We calculated maximum gap near the Fermi level and maximum atomic spin moment for 9 point defects in crystals that contain bromine with HSE06@PBE in GPAW, and the results are collected in the table below. The geometries were taken as relaxed with PBE, a different method from the one used for these results.

\begin{tabular}{lrrrr}
\hline
crystal & crystal structure & defect & max. gap near the Fermi level (eV) & max. spin moment of an atom (μB) \\
\hline
CsLiBr2 & P4/nmm & Br vacancy (6-fold site), cell of 31 atoms & 3.80 & 0.023 \\
BeBr2 & P3\_121 & Al-doped, cell of 27 atoms & 2.70 & 0.251 \\
K3BrCl2 & P-3m1 & Br vacancy, cell of 35 atoms & 4.50 & 0.006 \\
Cs3Sb2Br9 & P-3m1 & H interstitial, cell of 29 atoms & 1.07 & 0.279 \\
LiBr & I4/mmm & Br vacancy, +2\% biaxial strain in the (001) plane, cell of 31 atoms & 3.99 & 0.014 \\
KNaBr2F8 & I422 & Br interstitial, cell of 25 atoms & 2.16 & 0.304 \\
CsK3Br4 & Im-3m & Te-doped, cell of 32 atoms & 2.61 & 0.335 \\
BaBrCl & P4/nmm & Br vacancy, cell of 23 atoms & 4.30 & 0.018 \\
Cs2Rb2BrCl3 & Pmm2 & 8.33\% Te, +0.8\% biaxial strain in the (100) plane & 2.88 & 0.332 \\
\hline
\end{tabular}

In most cases a larger maximum gap near the Fermi level goes along with a smaller maximum atomic spin moment. Te-doped CsK3Br4 goes against this: its maximum gap near the Fermi level is larger than that of the H interstitial in Cs3Sb2Br9 (2.61 eV against 1.07 eV), yet its maximum atomic spin moment is larger (0.335 μB against 0.279 μB). For maximum gap near the Fermi level, the range runs from 1.07 eV for the H interstitial in Cs3Sb2Br9 up to 4.50 eV for the Br vacancy in K3BrCl2.